Young's modulus, band gap and elastic constant C44 of crystals that contain sulfur

For 9 crystals that contain sulfur I calculated Young's modulus, band gap and elastic constant C44 with PBEsol. The runs were done in VASP 6.6.1, and the results are in the table.

| crystal | Young's modulus (GPa) | band gap (eV) | C44 (GPa) |
|---|---|---|---|
| ScS (NiAs type) | 168 | 0.00 | 94 |
| Ga2CS (P3m1) | 140 | 1.12 | 35 |
| Cd2SeS (R-3m) | 88 | 0.00 | 38 |
| CaSn3S4 (Pm-3m) | 82 | 0.00 | 19 |
| Cd2SnSe2S (I4mm) | 69 | 0.00 | 23 |
| Zn3CdSe3S (R3m) | 66 | 1.09 | 22 |
| MgHg2S3 (P3m1) | 45 | 0.21 | 14 |
| Mg2TeS (R3m) | 39 | 1.38 | 11 |
| Na3SbS4 (I-43m) | 18 | 1.85 | 3 |

The elastic constant C44 of ScS is the highest in the set (94 GPa), and that of Na3SbS4 is the lowest (3 GPa). Crystals with a higher Young's modulus tend to have a higher elastic constant C44 as well, though not without exceptions. Ga2CS goes against this: its Young's modulus is higher than that of Cd2SeS (140 GPa against 88 GPa), yet its elastic constant C44 is lower (35 GPa against 38 GPa).